### Results for crystals that contain sulfur: density and mean nearest-neighbour distance

For 14 crystals that contain sulfur, the density and mean nearest-neighbour distance were calculated with PBEsol, using GPAW, and the results are collected in the table. Unlike the other columns, the mean atomic mass needs no calculation. It is fixed by the chemical formula.

```
crystal	structure	mean atomic mass (u)	density (g/cm³)	mean nearest-neighbour distance (Å)
Pb4Se3S	Pmm2	137.22	8.24	2.9916
SnPb4Se4S	C2/m	129.55	7.89	2.9672
In4Te2SeS	Fmm2	103.19	6.09	2.8220
Hf2Si2SeS	P4mm	87.36	8.53	2.6152
GaAgTeS	P3m1	84.31	6.80	2.6747
BaAg2S2	P-3m1	83.44	6.02	2.7143
Sn3SeS2	C2/c	83.20	5.66	2.8624
WS3	Imma	70.00	6.18	2.2963
ZrCu2PbS4	Pm	69.22	5.93	2.3676
Ge5Se3S2	Immm	66.42	5.40	2.7107
Na2MgSnSe3S	Cm	57.25	3.33	2.5465
ZrSiS	P4/nmm	50.46	5.06	2.5850
Li2NbOsS6	R-3	48.94	4.74	2.3598
SO3	R-3c	20.01	4.27	1.6815
```

As a rule, where the density is higher, the mean atomic mass is higher too. The tendency does not hold for Hf2Si2SeS compared with SnPb4Se4S. With 8.53 g/cm³ its density is higher than the 7.89 g/cm³ of SnPb4Se4S, while its mean atomic mass of 87.36 u is lower than 129.55 u. Comparing SnPb4Se4S with Hf2Si2SeS, the mean atomic mass is larger for SnPb4Se4S, but the volume per atom is larger as well, 27.3 Å³ against 17.0 Å³. This is why SnPb4Se4S is the less dense crystal. The highest density in this set belongs to Hf2Si2SeS (8.53 g/cm³) and the lowest to Na2MgSnSe3S (3.33 g/cm³).